## Calculated maximum atomic spin moment, volume per atom and formation energy for crystals that contain tungsten

This table holds calculated values of maximum atomic spin moment, volume per atom and formation energy for 9 crystals that contain tungsten. The calculations used PBEsol and were run in the unnamed plane-wave code.

\begin{tabular}{lrrrr}
\hline
crystal & structure & max. spin moment of an atom (μB) & volume per atom (Å³) & formation energy (eV/atom) \\
\hline
HfNbVWO8 & Pmmm & 1.3 & 11.373 & -2.533 \\
MgMnW2O8 & P2 & 4.1 & 11.038 & -2.243 \\
NbCrWN3 & R32 & 1.3 & 9.665 & -0.770 \\
CrW2MoN4 & Cm & 1.1 & 9.573 & -0.474 \\
TaRu2W & Heusler & 0.1 & 15.096 & 0.089 \\
MnW & P4/mmm & 0.7 & 13.101 & 0.103 \\
MnW & CsCl type & 0.6 & 13.091 & 0.112 \\
TiNiCuW & F-43m & 0.2 & 13.367 & 0.141 \\
CoNiW4 & R-3m & 0.6 & 15.463 & 0.752 \\
\hline
\end{tabular}

As the maximum atomic spin moment grows, the formation energy tends to fall, though not in every case. Compare CoNiW4 and TaRu2W: the maximum atomic spin moment is 0.6 μB for CoNiW4 and 0.1 μB for TaRu2W, while the formation energy is 0.752 eV/atom and 0.089 eV/atom. Against the tendency, the formation energy of CoNiW4 is higher. The formation energy spans from -2.533 eV/atom for HfNbVWO8 to 0.752 eV/atom for CoNiW4.